The table lists the band gaps of 13 crystals that contain hydrogen, calculated with PBE in GPAW 26.7.0. Before these calculations, all structures were relaxed with PBEsol. The mean atomic mass follows from the formula alone and was not calculated.

| crystal | structure | mean atomic mass (u) | band gap (eV) |
|---|---|---|---|
| AlHO2 | Pa-3 | 15 | 5.49 |
| NaAsH4O5 | P2_1/m | 17 | 4.06 |
| Na4H3F | Pm-3m | 14 | 3.87 |
| GaHO2 | Pnma | 26 | 3.66 |
| BaH2 | Pnma | 46 | 2.75 |
| Sr2MgH6 | P-3m1 | 23 | 2.72 |
| YAlAg2H8 | I-4 | 28 | 0.62 |
| NaMnH3 | cubic perovskite | 16 | 0.35 |
| Cu4HN | P-43m | 45 | 0.00 |
| Sr2AsH | P4/mmm | 63 | 0.00 |
| AlFe3H | Pm-3m | 39 | 0.00 |
| YGaTe2H2 | Pmm2 | 69 | 0.00 |
| LiAg2H6 | P321 | 25 | 0.00 |

A higher mean atomic mass generally goes with a smaller band gap in this set. Comparing BaH2 with LiAg2H6 gives a counterexample. The mean atomic mass of BaH2 (46 u) exceeds that of LiAg2H6 (25 u), while the band gap of BaH2 (2.75 eV) is larger than that of LiAg2H6 (0.00 eV). GaHO2 and NaMnH3 do not follow the tendency either. The mean atomic mass of GaHO2 (26 u) is higher than that of NaMnH3 (16 u), and the band gap of GaHO2 (3.66 eV) is nevertheless larger than that of NaMnH3 (0.35 eV).